# Table of point defects in crystals that contain arsenic with their distance to the site's neighbours, change in volume per atom and substitution energy

Here are 10 point defects in crystals that contain arsenic with their distance to the site's neighbours, change in volume per atom and substitution energy. The values come from PBEsol calculations run in VASP.

```
crystal     crystal structure                                                                defect  mean distance to neighbours (Å)  change in volume (%)  substitution energy (eV)
AlInAs2                 P-4m2                                            Pb-doped, cell of 32 atoms                           2.7628                   1.4                       1.3
MgSiAs2                 I-42d                                            Te-doped, cell of 32 atoms                           2.7325                   1.7                       1.0
Mg4AsCl5                P-62m                                            Br-doped, cell of 30 atoms                           2.6027                   1.4                       0.5
ZnBeSi2As4                I-4                                            In-doped, cell of 32 atoms                           2.5784                   1.4                       1.2
AlGaAsN                   R3m                                            Sn-doped, cell of 28 atoms                           2.5705                   3.3                       0.7
Al2AsP                    R3m  Se-doped, +1.5% biaxial strain in the (0001) plane, cell of 28 atoms                           2.5414                  −0.3                       0.2
GaInAs2                   R3m                                             P-doped, cell of 28 atoms                           2.4847                  −0.8                      −0.1
Ga2InAsP2                Imm2                                            Si-doped, cell of 30 atoms                           2.4619                  −0.3                       1.4
Al6AsP5                    Cm                                            Ge-doped, cell of 36 atoms                           2.4411                   0.9                       2.4
AlIn5As4P2               Pmm2                                            Zn-doped, cell of 24 atoms                           2.4290                  −2.2                       0.5
```

As a rule, a larger distance to the site's neighbours goes along with a larger change in volume per atom in this table, though it doesn't hold for every pair. It doesn't hold for Pb-doped AlInAs2 and Sn-doped AlGaAsN. With 2.7628 Å against 2.5705 Å, Pb-doped AlInAs2 has the larger distance to the site's neighbours of the two, yet its change in volume per atom (1.4 %) is smaller than that of Sn-doped AlGaAsN (3.3 %). With 2.4411 Å and 2.4290 Å, Ge-doped Al6AsP5 and Zn-doped AlIn5As4P2 are almost level in distance to the site's neighbours. Their change in volume per atom is another matter: 0.9 % against −2.2 %. At the top end for change in volume per atom is Sn-doped AlGaAsN with 3.3 %. At the bottom is Zn-doped AlIn5As4P2 with −2.2 %. Split the table by whether the crystals contain indium: the 4 that do average −0.5 % in change in volume per atom, the others 1.4 %.

All defects here are neutral. Their energies assume atoms are exchanged with the pure elements.